## Minimum optical phonon frequency, effective electron mass and maximum zone-centre phonon frequency without LO shift for crystals that contain calcium

The table below lists the minimum optical phonon frequency, effective electron mass and maximum zone-centre phonon frequency without LO shift of 12 crystals that contain calcium, calculated with r2SCAN in the unnamed code. The column of mean atomic mass derives from the chemical formula rather than from the calculations.

```
crystal	structure	mean atomic mass (u)	min. optical phonon at Γ (cm⁻¹)	electron mass (mₑ)	max. phonon at Γ, no LO shift (cm⁻¹)
CaZnSi2O6	C2/c	25.8	107	0.42	1050.94
CaTiO3	cubic perovskite	27.2	-130	0.58	589.27
Ca2SiGeN4	I-4	29.6	147	0.36	855.05
CaTeO4	Cmcm	38.6	36	0.51	842.96
Ca3PbF8	Pm-3m	40.0	106	1.10	397.09
CaZr2SnO6	P4/mmm	43.7	-187	0.70	792.71
Ca3SiSe	Imma	45.5	-67	0.55	283.00
CaMg2ZnCd2S6	Cm	47.6	46	0.24	368.22
CaZr2PbO6	P4/mmm	52.6	-157	0.70	792.03
Ca6BiSbN2	Fm-3m	59.9	81	0.20	423.20
SrCa2As2	P-3m1	63.5	98	0.71	218.82
CaCu2SnSe3S	Cm	69.4	44	0.17	329.31
```

- The effective electron mass ranges from 0.17 mₑ for CaCu2SnSe3S to 1.10 mₑ for Ca3PbF8.
- Sorting the entries by minimum optical phonon frequency gives no recognizable pattern in the effective electron mass.
- Although the minimum optical phonon frequency of CaZnSi2O6 (107 cm⁻¹) is close to that of Ca3PbF8 (106 cm⁻¹), their effective electron mass differs clearly, at 0.42 mₑ and 1.10 mₑ.

Negative entries in this table stand for imaginary frequencies. A structure with such a mode is not stable in the form shown.